The table lists 12 crystals of space group I4/mmm with their electronic permittivity and static permittivity. Every value comes from my PBE calculations in VASP 6.6.1.

| crystal | electronic relative permittivity | static relative permittivity |
|---|---|---|
| CaC2 | 3.96 | 10.5 |
| BaC2 | 3.47 | 12.1 |
| MgC2 | 4.40 | 30.6 |
| Cd2SiO4 | 5.08 | 28.1 |
| Cs2RbCl3 | 2.34 | 6.5 |
| Li2PtH4 | 4.66 | 10.4 |
| Ca2SiO4 | 3.75 | 17.4 |
| SrC2 | 3.55 | 10.2 |
| Na2HgO2 | 3.61 | 7.2 |
| Na4BrCl3 | 2.57 | 7.0 |
| Ca4P2O | 7.50 | 32.0 |
| Al2O3 | 2.70 | 7.8 |

Where the electronic permittivity is higher, the static permittivity is mostly higher as well. Compare Li2PtH4 with Ca2SiO4. The electronic permittivity of Li2PtH4 is 4.66, that of Ca2SiO4 3.75, but the static permittivity of Li2PtH4, 10.4, is lower than that of Ca2SiO4, 17.4. The electronic permittivity ranges from 2.34 for Cs2RbCl3 up to 7.50 for Ca4P2O. For the 3 crystals that contain calcium I get a mean electronic permittivity of 5.07, against 3.60 for all the others. When only one element is replaced by the next one down its group, I see the electronic permittivity decrease each time: MgC2 4.40, CaC2 3.96, SrC2 3.55, BaC2 3.47.